**Results for films with (001) faces that contain oxygen: mean nearest-neighbour distance, surface energy, minimum direct gap and electron affinity**

For each of 10 films with (001) faces that contain oxygen, the table gives the mean nearest-neighbour distance, surface energy, minimum direct gap and electron affinity as calculated with PBEsol in VASP.

| crystal | crystal structure | film | mean nearest-neighbour distance (Å) | surface energy (J/m²) | minimum direct gap (eV) | electron affinity (eV) |
|---|---|---|---|---|---|---|
| CO2(001) | P4_12_12 | 5.6 Å | 1.3109 | -0.39 | 5.437 | 3.765 |
| SiO2(001) | P4_12_12 | 7.0 Å | 1.5850 | 2.06 | 3.578 | 4.507 |
| LiInSi2O6(001) | C2/c | 7.6 Å | 1.6934 | 1.41 | 1.570 | 4.516 |
| Na2SO4(001) | Fddd | 9.3 Å | 1.7275 | 0.32 | 4.845 | 2.139 |
| TiO2(001) | Pbcn | 9.8 Å | 1.8301 | 1.17 | 2.582 | 4.473 |
| NaIO4(001) | I4_1/a | 5.9 Å | 1.8949 | 0.19 | 2.315 | 5.880 |
| NbInO4(001) | P2/c | 10.3 Å | 1.9328 | 1.27 | 2.629 | 4.160 |
| NbNO(001) | P2_1/c | 10.2 Å | 1.9468 | 1.63 | 1.573 | 5.330 |
| ZnSnO3(001) | C2/m | 22.6 Å | 1.9725 | 0.92 | 1.707 | 6.106 |
| CaO(001) | rock salt | 14.3 Å | 2.3550 | 0.72 | 3.065 | 1.044 |

The minimum direct gap and the electron affinity tend to move in opposite directions in this set. The tendency does not hold for CO2(001) and CaO(001). With 5.437 eV against 3.065 eV, CO2(001) has the larger minimum direct gap, but its electron affinity, 3.765 eV, is larger than that of CaO(001), 1.044 eV. The same kind of exception appears when I compare SiO2(001) with NbInO4(001). The minimum direct gap of SiO2(001) is 3.578 eV and that of NbInO4(001) is 2.629 eV, so SiO2(001) has the larger minimum direct gap. Even so, the electron affinity of SiO2(001) (4.507 eV) is larger than that of NbInO4(001) (4.160 eV). The largest minimum direct gap in the table belongs to CO2(001) (5.437 eV), the smallest to LiInSi2O6(001) (1.570 eV).